The table lists lattice parameter c, lattice parameter b and volume per atom for 6 crystals of space group Fmm2 that contain boron, calculated at the SevenNet-l3i5 level with SevenNet.

| crystal | c (Å) | b (Å) | volume per atom (Å³) |
|---|---|---|---|
| FePd3B2 | 7.6125 | 7.540 | 11.4 |
| TiVMn2B2 | 7.1075 | 7.576 | 9.9 |
| FeCoNi2B2 | 7.0545 | 7.180 | 8.8 |
| FeCo3B2 | 7.0180 | 7.048 | 8.8 |
| FeNi3B2 | 7.0845 | 7.089 | 8.7 |
| CoNi3B2 | 7.0195 | 7.025 | 8.7 |

Where the volume per atom is larger, the lattice parameter b is mostly larger too. Compare FePd3B2 with TiVMn2B2: the volume per atom is 11.4 Å³ against 9.9 Å³, while the lattice parameter b is 7.540 Å against 7.576 Å, so the lattice parameter b of FePd3B2 is smaller despite its larger volume per atom. Averaged over the 3 crystals that contain nickel, the volume per atom is 8.7 Å³, compared with 10.0 Å³ for the rest.